### Computed band gap and lattice parameter b across crystals of space group Pm

For 9 crystals of space group Pm, the table gives the band gap and lattice parameter b. These are calculated values, obtained with r2SCAN in GPAW.

| crystal | band gap (eV) | b (Å) |
|---|---|---|
| ZrTi3Si4 | 0.00 | 3.6780 |
| Al3GaSb4 | 0.92 | 4.3445 |
| HfTiSiGe | 0.00 | 3.7506 |
| Co3PtSi2Sn2 | 0.00 | 3.4935 |
| Al5InSb2As4 | 1.05 | 4.1831 |
| Al5InSb6 | 1.38 | 4.4072 |
| Si5Ge3 | 0.75 | 3.9112 |
| Si5Sn3 | 0.45 | 4.1400 |
| ZnCd2HgTe4 | 0.82 | 4.5394 |

By and large, the band gap and the lattice parameter b rise together here: where the band gap is larger, the lattice parameter b is usually larger too. Compare Al5InSb2As4 with ZnCd2HgTe4. The band gap is 1.05 eV for Al5InSb2As4 and 0.82 eV for ZnCd2HgTe4, so Al5InSb2As4 has the larger band gap. Even so, its lattice parameter b is smaller: 4.1831 Å against 4.5394 Å. A mean band gap of 0.24 eV is found for the 5 crystals that contain silicon, against 1.04 eV for the remaining ones.